**Minimum direct gap, surface energy, mean nearest-neighbour distance and electron affinity for a set of films that contain bismuth**

The table below lists the calculated minimum direct gap, surface energy, mean nearest-neighbour distance and electron affinity of 8 films that contain bismuth, obtained with PBE in SIESTA 5.4.2.

```
crystal            crystal structure    film  minimum direct gap (eV)  surface energy (J/m²)  mean nearest-neighbour distance (Å)  electron affinity (eV)
Sc2BiBrO4(101)                P4/mmm  10.8 Å                     2.71                  0.506                                 2.15                   2.804
Mg3Bi2(11-20)                  P-3m1   4.7 Å                     1.20                  0.382                                 2.94                   3.207
CaMg2Bi2(11-20)                P-3m1   4.7 Å                     1.44                  0.495                                 2.99                   2.889
MgTiNi2Bi2(11-20)                R3m   4.3 Å                     0.39                  0.986                                 2.45                   3.586
NaBiTe2(11-20)                  R-3m   6.8 Å                     0.45                  0.497                                 3.15                   3.950
Bi2SO2(101)                   I4/mmm   3.7 Å                     2.08                  0.388                                 2.32                   3.445
InBi(110)                zinc blende   4.8 Å                     1.14                  0.242                                 2.94                   3.396
Ga2BiSb(110)                   I-42d   8.9 Å                     0.47                  0.397                                 2.73                   3.778
```

As a rule, though not without exceptions, a larger electron affinity goes with a smaller minimum direct gap in this table. Compare Bi2SO2(101) with Mg3Bi2(11-20). With 3.445 eV against 3.207 eV, Bi2SO2(101) has the larger electron affinity, and still its minimum direct gap is larger: 2.08 eV against 1.20 eV. The minimum direct gap ranges from 0.39 eV for MgTiNi2Bi2(11-20) up to 2.71 eV for Sc2BiBrO4(101).